## Data set of density and Fermi velocity for crystals of space group R-3m

Each row of the table is one of 7 crystals of space group R-3m, and the columns give the density and Fermi velocity. All values come from calculations with r2SCAN, run in the unnamed plane-wave code.

```
crystal  density (g/cm³)  mean Fermi velocity (×10⁵ m/s)
Pt                  21.1                            3.84
PdPt                16.6                            3.52
AuPd                15.5                            5.25
AgPd                11.2                            6.80
CuPd                10.6                            6.53
CoAg                 9.6                            5.55
KDyTe2               5.3                            0.82
```

The density ranges from 5.3 g/cm³ for KDyTe2 to 21.1 g/cm³ for Pt. Knowing the Fermi velocity of a crystal in this set does not tell you much about its density. The series CuPd 10.6 g/cm³, AgPd 11.2 g/cm³, AuPd 15.5 g/cm³ replaces one element by the next heavier member of its group each time. The density increases at each step.